The ionisation energy, band gap and electron affinity of single layers that contain oxygen

Each of the 7 single layers that contain oxygen in this table comes with its ionisation energy, band gap and electron affinity, as calculated with LAK in VASP. The crystal structures were relaxed beforehand with PBEsol, a different method from the one used for these values.

| crystal | ionisation energy (eV) | band gap (eV) | electron affinity (eV) |
|---|---|---|---|
| WMoO4 | 6.8 | 1.4 | 5.5 |
| WO2 | 6.6 | 1.7 | 4.9 |
| Pb4S3O | 3.9 | 1.1 | 2.9 |
| Pb2SO | 4.3 | 1.5 | 2.8 |
| Pb4SO3 | 4.3 | 1.8 | 2.5 |
| PbO | 4.8 | 3.0 | 1.8 |
| SnPHO3 | 6.2 | 4.4 | 1.8 |

The band gap generally moves against the electron affinity. Crystals with a larger electron affinity mostly show a smaller band gap, even if not all of them do. The trend does not hold for WMoO4 and Pb4S3O. With 5.5 eV against 2.9 eV, WMoO4 is the one whose electron affinity is larger, but its band gap is larger (1.4 eV against 1.1 eV).